### Defect formation energy and maximum shift of a host atom for a set of point defects in crystals that contain oxygen

Listed below are the defect formation energy and maximum shift of a host atom of 21 point defects in crystals that contain oxygen. All values were obtained from calculations with MACE-MPA-0 in MACE 0.3.16.

```
crystal,crystal structure,defect,defect formation energy (eV),max. shift of a host atom (Å)
ScZnInO4,Imma,"In vacancy, cell of 27 atoms",7.2,0.2
Si3SnO8,Immm,"O vacancy (site 2 of 3), cell of 35 atoms",4.3,0.9
SrTa2O6,P4/mmm,"Sr interstitial, cell of 37 atoms",-3.1,0.1
Ag3AsO4,P-43n,"Xe interstitial, cell of 33 atoms",3.1,0.7
HfGeO4,Cmmm,"O interstitial, cell of 25 atoms",1.5,0.7
InAu7O4,C2/m,"Au vacancy (site 4 of 4), cell of 35 atoms",-0.5,0.4
AlCuO2,P6_3/mmc,"Al vacancy, cell of 31 atoms",9.0,0.1
ZrHf2TiO8,I-4,"Ti interstitial, cell of 25 atoms",1.8,0.3
IrO2,Cmmm,"Ir vacancy (site 2 of 2), +1% biaxial strain in the (110) plane, cell of 23 atoms",-0.1,0.2
ReTcO6,P4/mmm,"Tc vacancy, cell of 31 atoms",9.3,0.1
Ba2LiOsO6,Fm-3m,"Ba vacancy, cell of 39 atoms",6.2,0.1
TiSiO4,P-6m2,"Si vacancy, cell of 35 atoms",15.7,0.3
ZnCdO2,P4/mmm,"Cd vacancy, cell of 31 atoms",2.9,0.1
SiGe2SnO8,P1,"O vacancy (site 7 of 8), cell of 35 atoms",3.9,0.7
Ba2TiSnO6,Fm-3m,"Cu interstitial, cell of 31 atoms",4.4,0.6
Ba2ZrNbO6,Fm-3m,"Zr-on-Ba antisite, cell of 30 atoms",3.2,0.5
Mg2ZnO3,C2/m,"Zn vacancy, cell of 35 atoms",3.1,0.1
TiO2,P3_121,"Ti vacancy, cell of 26 atoms",4.1,1.3
Zr2HfTiO8,C222,"Ti interstitial, cell of 37 atoms",0.3,0.8
AlGaIn2O6,Cm,"Ga-on-In antisite (site 1 of 2), cell of 30 atoms",-0.4,0.2
LuYO3,R32,"O vacancy (site 1 of 2), cell of 29 atoms",6.5,0.2
```

The maximum shift of a host atom and the defect formation energy do not appear to be related in any clear way here. The lowest defect formation energy is obtained for the Sr interstitial in SrTa2O6, with -3.1 eV, and the highest for the Si vacancy in TiSiO4, with 15.7 eV. The mean defect formation energy is 8.0 eV among the 3 crystals that contain silicon and 3.2 eV among those that do not. The defects are neutral, and their energies refer to atoms exchanged with the pure elements.